### Table of maximum zone-centre phonon frequency without LO shift, elastic constant C12, Young's modulus and volume per atom for crystals of space group P4/nmm

The table lists the maximum zone-centre phonon frequency without LO shift, elastic constant C12, Young's modulus and volume per atom of 7 crystals of space group P4/nmm, calculated with PET-OMat-S in UPET.

\begin{tabular}{lrrrr}
\hline
crystal & max. phonon at Γ, no LO shift (cm⁻¹) & C12 (GPa) & Young's modulus (GPa) & volume per atom (Å³) \\
\hline
NaCuSe & 176.5 & 17.3 & 51.55 & 19.2 \\
EuPd2Ge2 & 214.2 & 56.5 & 64.91 & 19.7 \\
CoRuAs & 309.4 & 159.5 & 206.89 & 13.3 \\
Co2As & 318.8 & 96.2 & 123.56 & 12.3 \\
AlFe2Co4Ge & 352.4 & 80.2 & 214.52 & 11.7 \\
TaMnP & 393.4 & 214.3 & 268.78 & 13.3 \\
CrWN & 548.3 & 365.4 & 341.76 & 10.7 \\
\hline
\end{tabular}

A higher Young's modulus mostly goes with a higher elastic constant C12. The tendency does not hold for AlFe2Co4Ge compared with CoRuAs. With Young's modulus values of 214.52 GPa and 206.89 GPa, their elastic constants C12 are 80.2 GPa and 159.5 GPa, so the elastic constant C12 of AlFe2Co4Ge is lower. For CrWN, an elastic constant C12 of 365.4 GPa is obtained, the highest in the table. The lowest, 17.3 GPa, is obtained for NaCuSe.